Computed minimum direct gap and electron affinity: films that contain tin

We calculated the minimum direct gap and electron affinity for 14 films that contain tin and collected the results in the table below. The method was PBE0@PBE, and the program was GPAW. The structures used here came from an earlier relaxation with r2SCAN.

```
crystal,crystal structure,film,minimum direct gap (eV),electron affinity (eV)
SnO2(001),P4_2/mnm,8.0 Å,2.90,5.283
HfSnS4(110),Imma,7.7 Å,2.52,4.664
HfSnO4(110),I4_1md,9.7 Å,4.90,4.597
SnSiO4(010),P2_12_12,9.8 Å,4.47,4.361
Rb2SnBr6(111),Fm-3m,18.4 Å,3.22,4.345
Cs2SnBr6(111),Fm-3m,18.7 Å,3.36,4.141
GeSnSeS(11-20),R3m,8.0 Å,2.26,3.372
Rb2SnCl6(111),Fm-3m,5.8 Å,5.06,3.253
Si3Sn(110),C2/m,"11.6 Å, H-capped",3.07,3.089
Sr2HfSnO6(100),I4/m,8.5 Å,4.98,2.713
NaSnP(11-20),P6_3mc,5.9 Å,2.17,2.712
ZnSi2SnO6(001),C2/c,7.7 Å,5.03,2.595
Si2Ge3Sn(010),Imm2,"6.1 Å, H-capped",2.43,2.592
SnC(110),zinc blende,"3.6 Å, H-capped",4.87,1.300
```

Looking down the electron affinity column, we found the largest value for SnO2(001) (5.283 eV) and the smallest for SnC(110) (1.300 eV). We looked for a trend between the electron affinity and the minimum direct gap and did not find one in this table.